## Refractive indices at 589 nm with excitons across crystals that contain yttrium

We ran HSE06+BSE in VASP 6.6.1 on 13 crystals that contain yttrium. What came out is the refractive indices at 589 nm with excitons you see in the table. Structures first, then these numbers. The structures were relaxed with r2SCAN. One column doesn't come from the calculations: the mean atomic mass. You get that from the formula.

```
crystal           mean atomic mass (u)  refractive index at 589 nm, with excitons
LiYO2 (P6_3/mmc)                    32                                      1.990
YVO4 (I4_1/amd)                     34                                      2.071
Y2CN2O2 (P-3m1)                     36                                      2.043
YGaO3 (R3c)                         41                                      2.134
Y2O3 (P-3m1)                        45                                      2.167
Y2O3 (R-3c)                         45                                      2.102
YCuO2 (P6_3/mmc)                    46                                      2.415
YCuO2 (R-3m)                        46                                      2.351
YScIn2N4 (P2/m)                     52                                      3.039
LuYO3 (Pnma)                        62                                      2.030
YAgS2 (P3m1)                        65                                      2.785
YBiO3 (P-3m1)                       69                                      2.552
YAuO2 (R-3m)                        79                                      2.615
```

Which crystal has the highest refractive index at 589 nm with excitons? That's YScIn2N4, at 3.039. The lowest belongs to LiYO2, at 1.990. Put the refractive index at 589 nm with excitons next to the mean atomic mass. Mostly, when one goes up, so does the other. The trend isn't perfect. Compare Y2O3 (P-3m1) with LuYO3. Refractive index at 589 nm with excitons: 2.167 and 2.030. Mean atomic mass: 45 u and 62 u. So Y2O3 (P-3m1) has the higher refractive index at 589 nm with excitons, but its mean atomic mass is lower. Same thing with YScIn2N4 and YBiO3. Look at refractive index at 589 nm with excitons first. YScIn2N4 is at 3.039 and YBiO3 is at 2.552, so YScIn2N4 has the higher refractive index at 589 nm with excitons. Now mean atomic mass. YScIn2N4 is at 52 u and YBiO3 is at 69 u. So the mean atomic mass of YScIn2N4 is lower. Y2CN2O2 and LuYO3 have nearly equal refractive indices at 589 nm with excitons, 2.043 and 2.030. Their mean atomic masses differ clearly, 36 u and 62 u.